Quantum ESPRESSO calculations with PBEsol give the volume per atom and formation energy listed here for 8 crystals of space group P-6m2.

```
crystal    volume per atom (Å³)  formation energy (eV/atom)
HfTa3                     18.77                       0.297
CaLiY6                    30.75                       0.169
Y2In3Cd3                  25.75                      −0.110
Mg2MoBrN2                 13.80                      −0.600
Sc2CuSiN4                 11.43                      −0.835
HfNbCN                    13.23                      −0.989
Sc2GaN3                   12.44                      −1.369
YNbN2                     12.04                      −1.510
```

Crystals with a larger volume per atom mostly have a higher formation energy as well. The trend fails for Sc2GaN3 against Sc2CuSiN4. Volume per atom: 12.44 Å³ and 11.43 Å³. Formation energy: −1.369 eV/atom and −0.835 eV/atom. So Sc2GaN3 has the larger volume per atom, yet its formation energy is lower. Among the 5 crystals that contain nitrogen, the mean volume per atom is 12.59 Å³. Among the others it is 25.09 Å³. The largest volume per atom belongs to CaLiY6 (30.75 Å³), the smallest to Sc2CuSiN4 (11.43 Å³).